This table holds 9 crystals that contain gallium. For each one it gives the Debye temperature, mean nearest-neighbour distance, longitudinal speed of sound and bulk modulus, as calculated with PET-OMat-S in UPET 0.3.1.

\begin{tabular}{lrrrr}
\hline
crystal & elastic Debye temperature (K) & mean nearest-neighbour distance (Å) & longitudinal speed of sound (km/s) & bulk modulus (GPa) \\
\hline
Ce2GaSb4As (Cmmm) & 176.6 & 3.14 & 3.301 & 58 \\
La2Ga3In9 (Cm) & 198.3 & 2.88 & 3.315 & 47 \\
AlGa2InSb4 (P-4m2) & 228.7 & 2.72 & 3.831 & 42 \\
AlGa2InSb4 (Cm) & 229.1 & 2.71 & 3.858 & 43 \\
GaCuSiSe4 (Aem2) & 240.8 & 2.34 & 3.665 & 35 \\
AlGaBiP (Pmm2) & 268.0 & 2.52 & 4.222 & 53 \\
AlGaIn2As4 (Pmm2) & 275.2 & 2.56 & 4.388 & 54 \\
AlGaSbAs (Pmm2) & 297.1 & 2.56 & 4.625 & 53 \\
Al2Ga2SbAs2P (Aem2) & 338.8 & 2.47 & 5.126 & 61 \\
\hline
\end{tabular}

The Debye temperature ranges from 176.6 K for Ce2GaSb4As to 338.8 K for Al2Ga2SbAs2P. The Debye temperature and the longitudinal speed of sound tend to rise together. A higher Debye temperature usually comes with a higher longitudinal speed of sound. Among the departures from this tendency is GaCuSiSe4. Its Debye temperature of 240.8 K exceeds the 228.7 K of AlGa2InSb4 (P-4m2), whereas its longitudinal speed of sound (3.665 km/s) is lower than the 3.831 km/s found for AlGa2InSb4 (P-4m2). The Debye temperature averages 272.8 K over the 6 crystals that contain aluminium. Over the other crystals it averages 205.2 K.